Here we look at 6 crystals that contain niobium. Their minimum direct gap and effective hole mass were calculated with r2SCAN in the unnamed plane-wave code and are given in the table. Before these calculations, the structures were relaxed with a different method, LDA.

| crystal | minimum direct gap (eV) | hole mass (mₑ) |
|---|---|---|
| LaScNb2O8 (C2) | 3.910 | 1.946 |
| LaYNb2O8 (C2) | 4.232 | 1.867 |
| LaLuNb2O8 (C2) | 4.195 | 1.804 |
| LaNb2AlO8 (C2) | 3.749 | 1.573 |
| NbAsO4 (Cmmm) | 0.587 | 1.194 |
| NbSbO4 (Cmmm) | 0.472 | 0.830 |

Of the crystals in the table, LaYNb2O8 has the largest minimum direct gap, at 4.232 eV, and NbSbO4 has the smallest minimum direct gap, at 0.472 eV. As a rule of thumb for this table, the minimum direct gap is larger in crystals whose effective hole mass is larger. The tendency does not hold everywhere. Compare LaScNb2O8 and LaYNb2O8: the effective hole mass is 1.946 mₑ for LaScNb2O8 and 1.867 mₑ for LaYNb2O8, while the minimum direct gap is 3.910 eV for LaScNb2O8 and 4.232 eV for LaYNb2O8, so the minimum direct gap of LaScNb2O8 is smaller.